## Crystals of space group P2 and their calculated density and Poisson's ratio

Unnamed-code calculations at the PBEsol level were carried out for 12 crystals of space group P2, and the resulting density and Poisson's ratio are tabulated below.

| crystal | density (g/cm³) | Poisson's ratio |
|---|---|---|
| ZrTiTaSi6 | 6.1 | 0.186 |
| SiCO4 | 3.0 | 0.212 |
| Ta3Mo3C4N2 | 11.9 | 0.235 |
| Ta3Mo3C5N | 11.8 | 0.249 |
| Si3SnO8 | 5.3 | 0.266 |
| Zn2TeSe | 6.2 | 0.290 |
| HfSiO4 | 4.8 | 0.291 |
| MgTa2SiO8 | 7.4 | 0.299 |
| SiSn3O8 | 6.6 | 0.302 |
| TaNbBi2O8 | 8.7 | 0.311 |
| Sc2TaNbO8 | 5.9 | 0.328 |
| Al2Ga2Sb2PN | 4.8 | 0.360 |

No clear relation between the Poisson's ratio and the density is apparent in this table. The density ranges from 3.0 g/cm³ for SiCO4 to 11.9 g/cm³ for Ta3Mo3C4N2.